Calculated electron affinity and minimum direct gap for sheets that contain oxygen

This table gives calculated electron affinity and minimum direct gap for 6 sheets that contain oxygen. All values come from LAK calculations that we run in VASP. Before these calculations, we relax the crystal structures with rev-vdW-DF2.

| crystal | form | electron affinity (eV) | minimum direct gap (eV) |
|---|---|---|---|
| ZnPtO2 | single layer | 4.67 | 1.67 |
| PdSeO3 | single layer | 3.99 | 1.71 |
| PbC2O4 | 2 layers | 2.57 | 3.35 |
| PbHClO | 2 layers | 2.57 | 3.61 |
| PbO | 2 layers | 1.99 | 2.54 |
| ScHO2 | 2 layers | 0.82 | 4.78 |

The largest minimum direct gap we find is that of ScHO2, 4.78 eV, and the smallest minimum direct gap is that of ZnPtO2, 1.67 eV. The minimum direct gap and the electron affinity mostly move in opposite directions: a larger minimum direct gap usually comes with a smaller electron affinity. The trend breaks for PbHClO and PbO. Although the minimum direct gap of PbHClO is larger (3.61 eV, compared with 2.54 eV for PbO), the electron affinity of PbHClO is larger (2.57 eV, compared with 1.99 eV).